The table below lists the minimum optical phonon frequency and formation energy of 15 crystals of space group Pm that contain phosphorus, all of which were calculated with PET-OMAD-S in UPET 0.3.1.

| crystal | min. optical phonon at Γ (cm⁻¹) | formation energy (eV/atom) |
|---|---|---|
| Zr4As5P3 | 93.1 | −0.970 |
| Al6AsP5 | 74.4 | −0.543 |
| Cd3Pd3P2 | 57.6 | −0.276 |
| Al2In4AsP5 | 47.6 | −0.306 |
| In6AsP5 | 45.3 | −0.200 |
| Al2In4SbP5 | 40.0 | −0.255 |
| In4As3P | 39.8 | −0.194 |
| In4As2PN | 37.4 | −0.054 |
| In8As7P | 35.8 | −0.196 |
| Al3In3Sb5P | 28.1 | −0.112 |
| Ga3In5Sb5P3 | 23.6 | −0.100 |
| TaNbP2 | 18.4 | −0.434 |
| SiGeSn4P8 | −143.1 | 0.197 |
| SiGe5P8 | −152.5 | 0.192 |
| Si3Sn3P8 | −157.2 | 0.122 |

There is a tendency in the table for a higher minimum optical phonon frequency to go together with a lower formation energy, even if not every crystal fits it. When In4As3P and TaNbP2 are compared, the tendency is reversed: In4As3P has the higher minimum optical phonon frequency, 39.8 cm⁻¹ against 18.4 cm⁻¹, yet its formation energy is higher, −0.194 eV/atom against −0.434 eV/atom. The formation energy ranges from −0.970 eV/atom for Zr4As5P3, which has the lowest formation energy, up to 0.197 eV/atom for SiGeSn4P8, which has the highest formation energy. Taking only the 3 crystals that contain silicon, the mean formation energy is 0.170 eV/atom, while for the remaining crystals it is −0.303 eV/atom. One thing to keep in mind when reading the table is that negative frequencies are really imaginary ones, so a structure that has them is not stable as it stands.